Calculated elastic constant C13, band gap and shear modulus of crystals of space group R-3 that contain fluorine

This table collects the calculated elastic constant C13, band gap and shear modulus of 9 crystals of space group R-3 that contain fluorine. All values come from PBEsol calculations carried out in the unnamed plane-wave code.

| crystal | C13 (GPa) | band gap (eV) | shear modulus (GPa) |
|---|---|---|---|
| MnNiF6 | 32.8 | 0.91 | 38.9 |
| MgHfF6 | 45.3 | 7.58 | 36.3 |
| MnCoF6 | 26.7 | 0.00 | 34.8 |
| GaInF6 | 24.9 | 4.49 | 30.2 |
| CoPtF6 | 37.8 | 0.36 | 28.2 |
| MnFeF6 | 7.5 | 0.00 | 24.6 |
| TiMnF6 | 9.2 | 1.17 | 19.3 |
| RbPF6 | 6.9 | 7.26 | 6.8 |
| NbGaF6 | 1.8 | 3.25 | 1.1 |

The highest shear modulus in the table belongs to MnNiF6, at 38.9 GPa, and the lowest to NbGaF6, at 1.1 GPa. Where the shear modulus is higher, the elastic constant C13 is generally higher too. The tendency does not hold for MnCoF6 and CoPtF6. Here the crystal with the higher shear modulus, MnCoF6 (34.8 GPa against 28.2 GPa), has the lower elastic constant C13 (26.7 GPa against 37.8 GPa).

As is usual for PBEsol, the band gaps given here are likely to be smaller than those measured.